# Calculated band gaps of crystals that contain fluorine

Below are 16 crystals that contain fluorine with their band gaps, calculated with PBEsol using FLEUR. The geometries used here had been relaxed with PBE first. No calculation was needed for the mean atomic mass. It is fixed by each formula.

| crystal | structure | mean atomic mass (u) | band gap (eV) |
|---|---|---|---|
| Rb2GeF6 | P-3m1 | 39.7 | 5.7 |
| YScF6 | P-3m1 | 31.0 | 5.7 |
| ZnF2 | rutile | 34.5 | 3.4 |
| GaF3 | R-3c | 31.7 | 4.6 |
| Ca3MgF8 | Pm-3m | 24.7 | 6.2 |
| K2NaAlF6 | Fm-3m | 24.2 | 6.7 |
| K2SiF6 | Fm-3m | 24.5 | 7.1 |
| MgSc2N2F2 | F-43m | 25.7 | 2.1 |
| CaF2 | fluorite | 26.0 | 7.0 |
| Na2LiAg2F5 | Imm2 | 36.4 | 0.7 |
| BaCdBiF | P4/nmm | 119.4 | 0.2 |
| Pb2PF | R-3m | 116.1 | 0.0 |
| SrMgF4 | P4/mmm | 31.3 | 5.5 |
| LiGaF4 | R-3m | 25.4 | 4.3 |
| Rb2TiAgF6 | Fm-3m | 44.1 | 0.0 |
| CaMg3F8 | Pm-3m | 22.1 | 5.9 |

Crystals that contain calcium (3 of them) average 6.4 eV in band gap, against 3.5 eV for the remainder. Where the band gap is larger, the mean atomic mass is usually lower. Compare Rb2GeF6 and MgSc2N2F2. The band gap is 5.7 eV for Rb2GeF6 and 2.1 eV for MgSc2N2F2, so Rb2GeF6 has the larger band gap. Still, its mean atomic mass of 39.7 u is higher than the 25.7 u of MgSc2N2F2.